Elastic constant C33 and bulk modulus results for crystals of three elements

All values in this table were calculated with LDA, using GPAW. It covers the elastic constant C33 and bulk modulus of 19 crystals of three elements.

\begin{tabular}{lrrr}
\hline
crystal & structure & C33 (GPa) & bulk modulus (GPa) \\
\hline
TiSi4C5 & R3m & 488.70 & 217 \\
HfNbN2 & P4/mmm & 707.18 & 329 \\
NaYS2 & R-3m & 74.59 & 54 \\
Be2AsI & P3m1 & 40.96 & 39 \\
Al2CuRh & P4/mmm & 217.98 & 176 \\
Pb2SeS & P4/mmm & 157.57 & 62 \\
KLaO2 & R-3m & 99.78 & 79 \\
GaAlAs2 & R3m & 149.13 & 76 \\
KYS2 & R-3m & 84.78 & 53 \\
In3AsP2 & P3m1 & 127.17 & 69 \\
Al2InAs3 & P3m1 & 132.94 & 68 \\
AlTlSe2 & I4/mcm & 105.67 & 39 \\
RbYS2 & R-3m & 92.22 & 52 \\
B2PN & R3m & 642.90 & 234 \\
ZnAl2Se4 & I-4 & 71.38 & 47 \\
WSiGe & I4mm & 471.42 & 220 \\
TiSiSe & P4/nmm & 203.90 & 135 \\
Cd2TeSe & P3m1 & 85.34 & 52 \\
ZrPI & P3m1 & 52.87 & 35 \\
\hline
\end{tabular}

The elastic constant C33 ranged from 40.96 GPa for Be2AsI to 707.18 GPa for HfNbN2. In most cases, the crystals with the higher elastic constant C33 also showed the higher bulk modulus. AlTlSe2 and NaYS2 went against this trend. AlTlSe2 had the higher elastic constant C33 of the two (105.67 GPa against 74.59 GPa), yet its bulk modulus was lower: 39 GPa against 54 GPa. Replacing one element by the next one down its group raised the elastic constant C33 each time (NaYS2 74.59 GPa, KYS2 84.78 GPa, RbYS2 92.22 GPa).